Calculated outward shift of the neighbours, maximum shift of a host atom and gap between filled and empty levels for point defects in crystals that contain sulfur

We calculated outward shift of the neighbours, maximum shift of a host atom and gap between filled and empty levels for 9 point defects in crystals that contain sulfur. All values come from r2SCAN+D3(BJ) calculations carried out in VASP.

<table>
<tr><th>crystal</th><th>crystal structure</th><th>defect</th><th>mean outward shift of neighbours (Å)</th><th>max. shift of a host atom (Å)</th><th>gap between filled and empty levels (eV)</th></tr>
<tr><td>Ga4Se3S</td><td>P3m1</td><td>S-on-Se antisite (site 4 of 6), cell of 48 atoms</td><td>−0.05</td><td>0.05</td><td>1.444</td></tr>
<tr><td>W3MoSe5S3</td><td>P3m1</td><td>Se vacancy (site 5 of 5), cell of 35 atoms</td><td>−0.09</td><td>0.10</td><td>0.453</td></tr>
<tr><td>W2SeS3</td><td>R3m</td><td>W vacancy (next to 6 S), cell of 23 atoms</td><td>0.03</td><td>0.10</td><td>0.000</td></tr>
<tr><td>W2Mo2Se7S</td><td>P3m1</td><td>S-on-W antisite (next to 3 S and 3 Se), cell of 36 atoms</td><td>0.08</td><td>0.16</td><td>0.000</td></tr>
<tr><td>W2Se3S</td><td>P-6m2</td><td>Se-on-W antisite (site 1 of 3), cell of 36 atoms</td><td>0.13</td><td>0.18</td><td>0.000</td></tr>
<tr><td>Ga8Te2Se3S3</td><td>P1</td><td>Te vacancy (site 2 of 2), cell of 31 atoms</td><td>−0.32</td><td>0.36</td><td>0.458</td></tr>
<tr><td>BiSCl</td><td>Pnma</td><td>Cl-on-S antisite, cell of 24 atoms</td><td>0.17</td><td>0.38</td><td>0.000</td></tr>
<tr><td>Hf2Sn2Se5S3</td><td>Pm</td><td>S vacancy (site 3 of 3), cell of 23 atoms</td><td>0.08</td><td>0.45</td><td>0.000</td></tr>
<tr><td>TiSnSeS3</td><td>P3m1</td><td>Se vacancy, cell of 23 atoms</td><td>−0.04</td><td>0.65</td><td>0.149</td></tr>
</table>

Crystals with a larger gap between filled and empty levels tend to have a smaller outward shift of the neighbours, though not in every case. The comparison of the S-on-Se antisite in Ga4Se3S with the Se vacancy in W3MoSe5S3 runs against the tendency: the gap between filled and empty levels of the S-on-Se antisite in Ga4Se3S is larger (1.444 eV against 0.453 eV), whereas its outward shift of the neighbours is larger (−0.05 Å against −0.09 Å).

Among these crystals, the Cl-on-S antisite in BiSCl has the largest outward shift of the neighbours, 0.17 Å, and the Te vacancy in Ga8Te2Se3S3 has the smallest, −0.32 Å. With gaps between filled and empty levels of 0.453 eV and 0.458 eV, the Se vacancy in W3MoSe5S3 and the Te vacancy in Ga8Te2Se3S3 are almost alike in this respect, but the outward shift of the neighbours is −0.09 Å for the Se vacancy in W3MoSe5S3 and −0.32 Å for the Te vacancy in Ga8Te2Se3S3.